We calculated the lattice parameter a and minimum optical phonon frequency of 11 crystals with the half-Heusler structure with PET-OMAD-S, using UPET 0.3.1. The results are listed below.

| crystal | a (Å) | min. optical phonon at Γ (cm⁻¹) |
|---|---|---|
| TiCoAs | 5.5427 | 244.32 |
| MgAgBi | 6.6342 | 115.08 |
| TiInAu | 6.2487 | 171.56 |
| NbCoPb | 5.9855 | 181.06 |
| CaClF | 6.1239 | 122.12 |
| BaClF | 6.8226 | 72.39 |
| NaSrP | 6.9882 | 158.60 |
| InAgAu | 6.3814 | 106.74 |
| NbRhGe | 5.9052 | 205.76 |
| SrClF | 6.4448 | 106.96 |
| MgCdGe | 6.3817 | 134.04 |

There is a tendency for the minimum optical phonon frequency to be lower when the lattice parameter a is larger. NaSrP and InAgAu run counter to this tendency. The lattice parameter a of NaSrP (6.9882 Å) exceeds that of InAgAu (6.3814 Å), whereas the minimum optical phonon frequency of NaSrP (158.60 cm⁻¹) is higher than that of InAgAu (106.74 cm⁻¹). Of all entries, TiCoAs has the highest minimum optical phonon frequency (244.32 cm⁻¹) and BaClF the lowest minimum optical phonon frequency (72.39 cm⁻¹). Down the group, the minimum optical phonon frequency falls without a break: CaClF 122.12 cm⁻¹, SrClF 106.96 cm⁻¹, BaClF 72.39 cm⁻¹.